Table of density, volume per atom and density of states near the Fermi level for crystals that contain copper

Listed below are 6 crystals that contain copper together with their density, volume per atom and density of states near the Fermi level, as obtained from calculations with PBE in VASP 6.6.1.

| crystal | structure | density (g/cm³) | volume per atom (Å³) | DOS within 0.2 eV of the Fermi level (states/eV per atom) |
|---|---|---|---|---|
| Al2Cu3 | C2/m | 6.21 | 13.1 | 0.2 |
| Ca2CuBiO4 | P4/mmm | 5.84 | 14.8 | 0.2 |
| InCuAu | Cmcm | 11.80 | 17.6 | 0.3 |
| Cu2AgAuSn2 | I4mm | 9.80 | 18.9 | 0.3 |
| CuAgS2 | P2_1/c | 4.96 | 19.7 | 0.4 |
| CaMgCuS3 | P-6 | 2.95 | 21.0 | 0.5 |

The data suggest that density of states near the Fermi level and volume per atom are linked, in the sense that a larger volume per atom is mostly found together with a higher density of states near the Fermi level.

Whether all of these crystals can actually be made is not addressed by calculations of this kind. Several exist only on paper.